This table gives the mean nearest-neighbour distance and density for 14 crystals that contain titanium. The values come from calculations with PET-MAD-S 1.6, done in UPET 0.3.1.

| crystal | structure | mean nearest-neighbour distance (Å) | density (g/cm³) |
|---|---|---|---|
| HfTiN | Pmn2_1 | 2.14 | 9.66 |
| Ti2AlCu | P3m1 | 2.67 | 5.02 |
| Hf3TiN4 | R-3m | 2.22 | 11.92 |
| ZrTiSn2O6 | P4mm | 1.99 | 5.69 |
| Hf2TiGeO8 | P2 | 1.93 | 6.75 |
| TiTaSiGe | Cm | 2.57 | 8.60 |
| KTi2BiO6 | Fm-3m | 2.10 | 6.22 |
| TiO | NiAs type | 2.15 | 5.56 |
| Ba4Ti5PbO15 | P4/mmm | 2.15 | 6.51 |
| ZrTi3N4 | Cmmm | 2.15 | 5.90 |
| TiV2C3 | P-3m1 | 2.10 | 5.50 |
| Zr3HfTiN5 | Cm | 2.22 | 8.17 |
| Ti3Pd | Pm-3n | 2.60 | 6.46 |
| KTiTlF6 | P3m1 | 2.09 | 4.90 |

At the top of the range in mean nearest-neighbour distance stands Ti2AlCu, with 2.67 Å. At the bottom stands Hf2TiGeO8, with 1.93 Å. The mean nearest-neighbour distance does not follow the density in any clear way in this table.